**Calculated density, lattice parameter c and mean nearest-neighbour distance of crystals with the rutile structure that contain chlorine**

The following table covers 6 crystals with the rutile structure that contain chlorine. Their density, lattice parameter c and mean nearest-neighbour distance are not measured values but results of MACE-MPA-0 calculations that I carried out with MACE. The mean atomic mass follows directly from the formula and does not depend on the calculations.

```
crystal  mean atomic mass (u)  density (g/cm³)   c (Å)  mean nearest-neighbour distance (Å)
MgCl2                      32              2.3  3.7282                               2.5009
CaCl2                      37              2.1  4.1682                               2.7589
FeCl2                      42              3.1  3.5567                               2.4299
ZnCl2                      45              3.3  3.5332                               2.3964
SrCl2                      53              2.5  4.4919                               2.9266
PbCl2                      93              4.4  4.5006                               2.9281
```

The mean nearest-neighbour distance ranges from 2.3964 Å for ZnCl2 to 2.9281 Å for PbCl2. Ordering the table by mean nearest-neighbour distance or by lattice parameter c gives the same sequence of crystals. The series MgCl2 2.5009 Å, CaCl2 2.7589 Å, SrCl2 2.9266 Å differs in one element only, taken from successive rows of one group. Along it, the mean nearest-neighbour distance rises each time.